Table of band gap and mean nearest-neighbour distance: crystals of space group R3m

The band gap and mean nearest-neighbour distance below were calculated for 8 crystals of space group R3m with PBEsol, using SIESTA.

| crystal | band gap (eV) | mean nearest-neighbour distance (Å) |
|---|---|---|
| MgTe | 2.53 | 2.793 |
| Zn4CdO5 | 0.18 | 1.982 |
| MgSe | 2.62 | 2.587 |
| Ge3C | 0.00 | 2.134 |
| Ag3Au3Sb2 | 0.00 | 2.893 |
| MgS | 3.34 | 2.464 |
| K4ZnAsP | 0.88 | 2.852 |
| GaBP2 | 0.36 | 2.082 |

Here band gap says little about mean nearest-neighbour distance.